Crystals that contain oxygen compared by volume per atom and density

For 10 crystals that contain oxygen, the table gives the volume per atom and density as calculated with PET-MAD-S 1.6+D3(BJ) in UPET. The formula fixes the mean atomic mass, so no calculation enters it.

```
crystal     structure  volume per atom (Å³)  density (g/cm³)  mean atomic mass (u)
KClO3          P2_1/m                 16.59            2.454                    25
Na2O     antifluorite                 13.41            2.558                    21
GeO2           C222_1                 15.74            3.680                    35
SiGeN2O            Cc                 12.64            3.804                    29
Mg2GeO4        spinel                  9.91            4.434                    26
Si3GeO8          C2/m                  8.10            4.869                    24
ZrSiO4           P2_1                  9.94            5.104                    31
ZnSnO2           Pmm2                 16.28            5.511                    54
Ga2O3            Pbcn                  9.32            6.677                    37
GaInO2       P6_3/mmc                 12.55            7.164                    54
```

The density and the mean atomic mass mostly go up together in this table. The tendency fails for Si3GeO8 against GeO2: the density of Si3GeO8 is higher (4.869 g/cm³ versus 3.680 g/cm³), and still its mean atomic mass is lower (24 u versus 35 u).

We see that GeO2 is less dense than Si3GeO8 despite its heavier atoms. Each atom of GeO2 takes up 15.74 Å³, while each atom of Si3GeO8 takes up 8.10 Å³. Because density is mass per atom divided by volume per atom, the larger volume decides the outcome. The density ranges from 2.454 g/cm³ for KClO3 to 7.164 g/cm³ for GaInO2.